**Results for crystals of space group I4_1/a that contain oxygen: density and lattice parameter c**

Calculations with SevenNet-l3i5 in SevenNet 0.13.0 have given us the density and lattice parameter c of 10 crystals of space group I4_1/a that contain oxygen, which are set out in the table below. The mean atomic mass depends only on the formula, so it is not an outcome of the calculations.

| crystal | mean atomic mass (u) | density (g/cm³) | c (Å) |
|---|---|---|---|
| HfTiO4 | 48 | 7.450 | 10.49 |
| ZrSiO4 | 31 | 4.995 | 10.64 |
| ZrGeO4 | 38 | 5.814 | 10.72 |
| ZrSnO4 | 46 | 6.349 | 10.79 |
| AuReO4 | 75 | 8.121 | 11.03 |
| LuVO4 | 48 | 6.928 | 11.04 |
| GdNbO4 | 52 | 6.570 | 11.29 |
| YVO4 | 34 | 4.600 | 11.33 |
| LaNbO4 | 49 | 5.636 | 11.75 |
| SrMoO4 | 41 | 4.479 | 12.19 |

- The density ranges from 4.479 g/cm³ for SrMoO4 up to 8.121 g/cm³ for AuReO4.
- As the mean atomic mass becomes higher, the density generally becomes higher as well, though a few crystals may depart from this pattern.
- The comparison between GdNbO4 and HfTiO4 runs the other way. Although the mean atomic mass of GdNbO4 is higher, at 52 u against 48 u, its density is lower, at 6.570 g/cm³ against 7.450 g/cm³.
- The comparison between GdNbO4 and HfTiO4 is decided by the space each atom occupies. The atoms of GdNbO4 are heavier, but with a volume per atom of 13.23 Å³ against 10.79 Å³ they are spread out enough that GdNbO4 ends up the less dense crystal, since density is the mean atomic mass divided by the volume per atom.
- The values ZrSiO4 4.995 g/cm³, ZrGeO4 5.814 g/cm³, ZrSnO4 6.349 g/cm³ show the density rising with every step down the group of the one element that changes.